Minimum direct gaps calculated for crystals that contain germanium

For 11 crystals that contain germanium, the minimum direct gaps were obtained from HSE06 calculations carried out in VASP 6.6.1, and the results are compiled below. Prior to these calculations, all structures were relaxed with PBE. The values of the mean atomic mass are derived from the composition alone and are not results of the calculations.

| crystal | minimum direct gap (eV) | mean atomic mass (u) |
|---|---|---|
| TiGe (zinc blende) | 0.7 | 60.2 |
| ZrSi3Ge4 (P3m1) | 1.0 | 58.2 |
| Si3Ge (Cmcm) | 1.2 | 39.2 |
| Si7Ge5 (P3m1) | 1.4 | 46.6 |
| Si9Ge5 (R3m) | 1.5 | 44.0 |
| Si3Ge (R3m) | 1.7 | 39.2 |
| TiGeO4 (P-42_1m) | 3.1 | 30.7 |
| Si5GeC6 (P31m) | 3.3 | 23.8 |
| Zr2GeSnO8 (I-42m) | 4.0 | 41.8 |
| MgCdGe2O6 (R3) | 4.1 | 37.8 |
| Y2SiGeO7 (Cm) | 6.1 | 35.5 |

With 6.1 eV, the minimum direct gap of Y2SiGeO7 is the largest in the set. The smallest minimum direct gap, 0.7 eV, is calculated for TiGe. A broad inverse correlation between minimum direct gap and mean atomic mass is observed, with a larger minimum direct gap mostly going together with a lower mean atomic mass. This tendency is not followed by Si9Ge5 and Si3Ge (Cmcm). Although the minimum direct gap of Si9Ge5 is larger (1.5 eV against 1.2 eV), its mean atomic mass of 44.0 u is higher than the 39.2 u of Si3Ge (Cmcm). Zr2GeSnO8 and TiGeO4 do not follow the tendency either. With 4.0 eV against 3.1 eV, the minimum direct gap of Zr2GeSnO8 is larger, but its mean atomic mass is higher (41.8 u against 30.7 u). The mean minimum direct gap is 4.3 eV for the 4 members that contain oxygen and 1.5 eV for the remainder of the set.

It is not shown by such calculations that all of these crystals can be produced, and several are known only from theory.